For 6 crystals of space group Cmcm that contain nitrogen, the shear modulus, minimum optical phonon frequency, volume per atom and Poisson's ratio were calculated with PET-OMat-S, using UPET, and are collected in the table.

```
crystal  shear modulus (GPa)  min. optical phonon at Γ (cm⁻¹)  volume per atom (Å³)  Poisson's ratio
Zr3BiN                    43                               63                19.351             0.33
ScZr3N                    52                               89                19.312             0.27
Zr3VN                     51                               86                17.139             0.32
Nb3GeN                    85                              110                14.813             0.31
Ta3GeN                    79                               79                14.518             0.34
Fe3GeN                    62                              109                10.584             0.30
```

In general, the shear modulus is lower where the volume per atom is larger. An exception is seen for Nb3GeN and Fe3GeN: Nb3GeN has the larger volume per atom of the two (14.813 Å³ against 10.584 Å³), yet its shear modulus is higher (85 GPa against 62 GPa). A mean volume per atom of 13.305 Å³ is found for the 3 crystals that contain germanium. For the others, the mean is 18.601 Å³. The volume per atom ranges from 10.584 Å³ for Fe3GeN to 19.351 Å³ for Zr3BiN.